Density and maximum atomic spin moment across crystals of space group P3m1

We calculated density and maximum atomic spin moment for 13 crystals of space group P3m1 with PBEsol, using VASP. The table gives the results.

```
crystal,density (g/cm³),max. spin moment of an atom (μB)
FeNiPt2,15.786,2.773
NiPdPt,14.726,0.853
CoPdPt,14.699,1.964
Ta4CrW3N8,14.614,2.266
Fe3Ni2Pt,11.277,2.786
TaNbCrN3,10.357,2.120
FePd,10.159,2.809
InCo3CuAg,9.805,1.338
Mn2Co3Pd,9.762,1.719
Fe3Ni2Rh,9.265,2.801
TiNb3Co8,9.138,0.615
MnSnSbN,6.385,3.011
ZnNiO2,5.760,1.203
```

The maximum atomic spin moment and the density show no clear relation in this table. The highest density is found for FeNiPt2 and the lowest density for ZnNiO2, at 15.786 g/cm³ and 5.760 g/cm³.